# Change in volume per atom, distance to the site's neighbours and density of states near the Fermi level in point defects in crystals that contain titanium

The table holds calculated change in volume per atom, distance to the site's neighbours and density of states near the Fermi level. It covers 9 point defects in crystals that contain titanium. The calculations used r2SCAN in the unnamed code.

```
crystal	crystal structure	defect	change in volume (%)	mean distance to neighbours (Å)	DOS within 0.4 eV of the Fermi level (states/eV per atom)
TiTa3C4	Pm-3m	Cl-doped, cell of 32 atoms	3.72	2.49	0.288
TiAlCu2	Heusler	Hf-doped, cell of 32 atoms	1.21	2.66	0.406
Ti2AlC	P6_3/mmc	12.5% Sn	0.81	2.99	0.359
Ti3Ta3Al2C4	P-3m1	Zr-doped, cell of 48 atoms	0.78	2.28	0.300
Ti3Se4	P6_3/m	Br-doped, cell of 28 atoms	0.36	2.70	0.613
Ti2O	CdI2 type	5.56% N	0.08	2.10	0.362
Ti2SiGe	C2/m	Ga-doped, cell of 28 atoms	-0.01	2.81	0.567
TiTaAl2	P4/mmm	Ga-doped, cell of 32 atoms	-0.19	2.84	0.549
Ti	hcp	3.12% Ga	-0.75	2.86	1.103
```

There is a negative tendency. Where the density of states near the Fermi level is higher, the change in volume per atom is mostly smaller. An exception: Hf-doped TiAlCu2 has a higher density of states near the Fermi level than Zr-doped Ti3Ta3Al2C4 (0.406 states/eV per atom against 0.300 states/eV per atom). Its change in volume per atom is larger all the same (1.21 % against 0.78 %).

For the 3 crystals that contain carbon, the density of states near the Fermi level averages 0.316 states/eV per atom. The remaining crystals average 0.600 states/eV per atom. Ti with 3.12% Ga has the highest density of states near the Fermi level in the table, 1.103 states/eV per atom. Cl-doped TiTa3C4 has the lowest density of states near the Fermi level, 0.288 states/eV per atom.